**Maximum shift of a host atom and outward shift of the neighbours for a set of point defects in crystals that contain tungsten**

The table lists the maximum shift of a host atom and outward shift of the neighbours of 9 point defects in crystals that contain tungsten, calculated with PET-OMat-S+D3(BJ) in UPET.

```
crystal   crystal structure                                                                              defect  max. shift of a host atom (Å)  mean outward shift of neighbours (Å)
W3MoS8                P-6m2                                           S vacancy (site 3 of 4), cell of 47 atoms                           0.04                                -0.032
WMoS4                   R3m                                                   S-on-W antisite, cell of 24 atoms                           0.12                                 0.050
WMoO4                 P-6m2  O vacancy (next to 3 Mo), +2% biaxial strain in the (0001) plane, cell of 23 atoms                           0.08                                 0.040
W4TeSe7                P3m1                                   Te-on-Se antisite (site 2 of 7), cell of 36 atoms                           0.09                                 0.076
WMoSe3S                P3m1                                                  S-on-Mo antisite, cell of 24 atoms                           0.10                                 0.071
W2TeSe3                P3m1                                                        Te vacancy, cell of 23 atoms                           0.09                                -0.071
WMoTeS3                P3m1                                                 Te-on-Mo antisite, cell of 24 atoms                           0.27                                 0.216
Sr2MgWO6               I4/m                                                        Mg vacancy, cell of 39 atoms                           0.13                                 0.069
WMo2S6                   Cm                                          Mo vacancy (site 1 of 2), cell of 26 atoms                           0.05                                -0.019
```

Where the outward shift of the neighbours is larger, the maximum shift of a host atom tends to be larger as well. Compare the Te-on-Se antisite in W4TeSe7 and the S-on-W antisite in WMoS4: the Te-on-Se antisite in W4TeSe7 has the larger outward shift of the neighbours (0.076 Å, 0.050 Å), but the smaller maximum shift of a host atom (0.09 Å, 0.12 Å). Of these, the Te-on-Mo antisite in WMoTeS3 has the largest maximum shift of a host atom (0.27 Å) and the S vacancy in W3MoS8 the smallest maximum shift of a host atom (0.04 Å).